This table gives calculated minimum direct gap, electron affinity and ionisation energy for 9 films that contain phosphorus. The method is LDA, and the program is SIESTA. Before these calculations, all structures were relaxed with a different method, PBE.

```
crystal,crystal structure,film,minimum direct gap (eV),electron affinity (eV),ionisation energy (eV)
Ga5SbAs2P2(11-20),R3m,6.1 Å,0.365,4.879,5.22
Al5AsP4(100),I-4,13.2 Å,0.891,4.631,5.03
Al2PN(11-20),P3m1,5.2 Å,1.522,4.184,5.48
AlP(11-20),wurtzite,11.7 Å,1.766,3.935,5.70
In4AsP2N(11-20),R3m,4.1 Å,1.575,3.837,5.41
Li3PS4(100),I-42m,11.2 Å,2.082,3.597,5.68
K4BeAsP(11-20),R3m,8.5 Å,0.190,2.254,2.44
Ca4AsPI2(010),C2/m,8.7 Å,1.473,2.227,3.70
Mg3PN(100),Pnma,8.9 Å,1.067,2.196,3.26
```

The ionisation energy and the minimum direct gap tend to rise together: a higher ionisation energy usually comes with a larger minimum direct gap. Ga5SbAs2P2(11-20) and Ca4AsPI2(010) go against the tendency. With 5.22 eV against 3.70 eV, the ionisation energy of Ga5SbAs2P2(11-20) is higher, while its minimum direct gap, 0.365 eV, is smaller than that of Ca4AsPI2(010), 1.473 eV. The largest minimum direct gap belongs to Li3PS4(100) (2.082 eV), the smallest minimum direct gap to K4BeAsP(11-20) (0.190 eV). For the minimum direct gap, the mean is 0.899 eV over the 5 crystals that contain arsenic and 1.609 eV over all others.